## Outward shift of the neighbours, defect formation energy and maximum shift of a host atom of aluminium vacancies in crystals that contain phosphorus: Calculated Values

This table covers 18 aluminium vacancies in crystals that contain phosphorus. Their outward shift of the neighbours, defect formation energy and maximum shift of a host atom come from r2SCAN calculations run in VASP 6.6.1.

```
crystal     crystal structure                                                     defect  mean outward shift of neighbours (Å)  defect formation energy (eV)  max. shift of a host atom (Å)
AlInAsP                    Cm        Al vacancy (next to 1 As and 3 P), cell of 35 atoms                                −0.005                          4.95                           0.24
Al4In2P5N                  Cm                 Al vacancy (site 3 of 4), cell of 23 atoms                                −0.633                          3.41                           2.08
Al3GaP4                  Amm2                 Al vacancy (site 2 of 2), cell of 31 atoms                                 0.006                          5.44                           0.07
AlIn2PN2                   Cm                 Al vacancy (next to 1 N), cell of 35 atoms                                 0.267                          5.65                           0.63
Al4Ga2PN5                P3m1                 Al vacancy (site 3 of 4), cell of 35 atoms                                 0.394                          7.19                           0.57
AlB3Sb2P2                Cmm2                               Al vacancy, cell of 31 atoms                                −0.243                          0.76                           0.38
Al6P5N                   P31m                 Al vacancy (site 1 of 3), cell of 35 atoms                                 0.366                          5.50                           0.37
AlIn2AsP2                Imm2                               Al vacancy, cell of 29 atoms                                −0.156                          5.10                           0.19
Al5GaAs3P3               P3m1                 Al vacancy (site 2 of 5), cell of 47 atoms                                 0.033                          5.11                           0.26
Al5GaP6                    Cm                 Al vacancy (site 3 of 5), cell of 35 atoms                                 0.010                          5.42                           0.04
Al4PN3                   P3m1                 Al vacancy (site 3 of 4), cell of 31 atoms                                 0.173                          5.45                           0.33
Al3As2P                  Imm2        Al vacancy (next to 2 As and 2 P), cell of 29 atoms                                −0.009                          5.03                           0.16
Al3In2P5                  R3m                 Al vacancy (site 2 of 3), cell of 29 atoms                                 0.086                          5.31                           0.16
Al3SbAsP                 P3m1        Al vacancy (next to 3 P and 1 Sb), cell of 23 atoms                                 0.014                          3.88                           0.40
Al5SbAs3P                  Cm  Al vacancy (next to 1 As, 2 P and 1 Sb), cell of 29 atoms                                −0.222                          4.18                           0.69
AlIn2SbP2               P-3m1                               Al vacancy, cell of 23 atoms                                 0.126                          1.92                           0.13
Al5B2P7                  Imm2                 Al vacancy (site 1 of 3), cell of 27 atoms                                −0.271                          3.80                           0.52
AlGa3AsP3                P3m1                               Al vacancy, cell of 31 atoms                                −0.009                          4.98                           0.16
```

At 7.19 eV, the defect formation energy of the Al vacancy in Al4Ga2PN5 is the highest in the set, and at 0.76 eV, that of the Al vacancy in AlB3Sb2P2 is the lowest. In most pairs, the crystal with the higher defect formation energy also has the larger outward shift of the neighbours. Compare the Al vacancy in AlIn2AsP2 with the Al vacancy in AlIn2SbP2: the defect formation energy is 5.10 eV against 1.92 eV, while the outward shift of the neighbours is −0.156 Å against 0.126 Å, so the Al vacancy in AlIn2AsP2 has the smaller outward shift of the neighbours despite the higher defect formation energy. For the rest of the table the mean defect formation energy is 5.17 eV, compared with 2.69 eV for the 4 crystals that contain antimony. All defects are neutral, with energies given for atoms exchanged with the pure elements.